**A survey of density, longitudinal speed of sound and transverse speed of sound in crystals that contain nitrogen**

For 11 crystals that contain nitrogen we collect here the density, longitudinal speed of sound and transverse speed of sound, obtained from calculations with PET-MAD-S 1.6 in UPET.

| crystal | structure | density (g/cm³) | longitudinal speed of sound (km/s) | transverse speed of sound (km/s) |
|---|---|---|---|---|
| Hf4CN2 | I4/mmm | 13.23 | 5.4 | 3.3 |
| Hf3NbC2N2 | Cm | 11.93 | 6.0 | 3.6 |
| ZrWN2 | P-6 | 10.69 | 6.7 | 3.8 |
| GaBiN2 | R-3m | 9.96 | 5.0 | 2.2 |
| NbMo2N3 | P-6m2 | 8.79 | 7.8 | 4.5 |
| Zr2HfTiN4 | Pmm2 | 8.43 | 7.4 | 4.5 |
| ZrHfN2 | R3m | 8.23 | 5.7 | 2.8 |
| Th2BrN2Cl | P2_1/m | 8.16 | 3.8 | 2.2 |
| Ga5InN6 | P4/mmm | 7.58 | 7.4 | 4.2 |
| Sc3AlInN5 | P2/m | 5.25 | 8.7 | 5.2 |
| Al5GaIn2As5N3 | Pm | 4.79 | 5.7 | 3.2 |

Of the crystals in the table, Hf4CN2 has the highest density, at 13.23 g/cm³, and Al5GaIn2As5N3 the lowest, at 4.79 g/cm³. Knowing the longitudinal speed of sound of a crystal here tells us little about its density, since the two do not appear to be related in any clear way. If we separate out the 3 crystals that contain indium, their mean density comes to 5.87 g/cm³, while the rest average 9.93 g/cm³.